Surface energy and mean nearest-neighbour distance for a set of films that contain germanium

Below are calculated values of the surface energy and mean nearest-neighbour distance for 8 films that contain germanium. The method is SevenNet-l3i5, and the program is SevenNet.

| crystal | crystal structure | film | surface energy (J/m²) | mean nearest-neighbour distance (Å) |
|---|---|---|---|---|
| GeO2(100) | rutile | 13.3 Å | 0.8 | 1.88 |
| LaSiGe(100) | I-4m2 | 8.6 Å | 0.7 | 2.65 |
| CdGeP2(110) | I-42d | 8.1 Å | 0.5 | 2.38 |
| Ti2Ni2SiGe(100) | Pmn2_1 | 5.5 Å | 1.9 | 2.39 |
| TaMoSi2Ge2(100) | C2/m | 12.2 Å | 0.9 | 2.67 |
| Mn2CoIrGe2(11-20) | P-6m2 | 4.1 Å | 1.5 | 2.49 |
| NiPdGe(001) | P4/nmm | 12.4 Å | 1.2 | 2.46 |
| SiGe2C(11-20) | R3m | 3.5 Å | 0.8 | 2.05 |

The data give no clear trend between the surface energy and the mean nearest-neighbour distance. The mean nearest-neighbour distance of TaMoSi2Ge2(100) is 2.67 Å, the largest in the table. The mean nearest-neighbour distance of GeO2(100) is 1.88 Å, the smallest.